The following table gives calculated values of volume per atom, maximum zone-centre phonon frequency without LO shift, minimum optical phonon frequency and density for 13 crystals that contain zirconium. All calculations used SevenNet-0+D3(BJ) and were run in SevenNet.

| crystal | structure | volume per atom (Å³) | max. phonon at Γ, no LO shift (cm⁻¹) | min. optical phonon at Γ (cm⁻¹) | density (g/cm³) |
|---|---|---|---|---|---|
| ZrPdGe | half-Heusler | 18.968 | 178.25 | 168.7 | 7.89 |
| Zr2HfTiSe8 | I-42m | 22.692 | 243.11 | 54.7 | 6.35 |
| ZrHfGeSnO8 | I-4 | 11.095 | 713.18 | 40.2 | 7.35 |
| ZrTiS4 | P-3m1 | 19.913 | 336.72 | 35.9 | 3.72 |
| ZrHf2SnS8 | I-42m | 20.202 | 349.01 | 34.5 | 5.64 |
| ZrHf2TiS8 | P2/m | 20.654 | 338.19 | 30.5 | 5.04 |
| Zr3HfSe6S2 | Pm | 23.596 | 304.67 | 24.2 | 5.81 |
| KLaZr2O6 | Amm2 | 14.484 | 752.51 | -40.3 | 5.23 |
| Sr2ZrPbO6 | Pmm2 | 15.084 | 725.22 | -44.4 | 6.27 |
| SrCaZr2O6 | Imm2 | 13.696 | 768.71 | -54.6 | 4.92 |
| Zr2TiPb3O9 | Pm | 14.283 | 717.75 | -72.7 | 7.72 |
| CaSc2ZrO6 | P4/mmm | 12.498 | 810.20 | -292.7 | 4.21 |
| SrSc2ZrO6 | P4/mmm | 12.690 | 816.31 | -296.9 | 4.77 |

Reading down the minimum optical phonon frequency column, the highest value is that of ZrPdGe, 168.7 cm⁻¹, and the lowest value is that of SrSc2ZrO6, -296.9 cm⁻¹. In general, the higher the maximum zone-centre phonon frequency without LO shift, the lower the minimum optical phonon frequency, although the trend is not strict. An exception: ZrHfGeSnO8 has a higher maximum zone-centre phonon frequency without LO shift than Zr3HfSe6S2 (713.18 cm⁻¹ and 304.67 cm⁻¹), but the minimum optical phonon frequency of ZrHfGeSnO8, 40.2 cm⁻¹, is higher than that of Zr3HfSe6S2, 24.2 cm⁻¹. For the 7 entries that contain oxygen, the minimum optical phonon frequency averages -108.8 cm⁻¹. For all other entries it averages 58.1 cm⁻¹.

A phonon frequency reported as negative in the table is an imaginary frequency. We conclude that the structure cannot be stable in the form considered.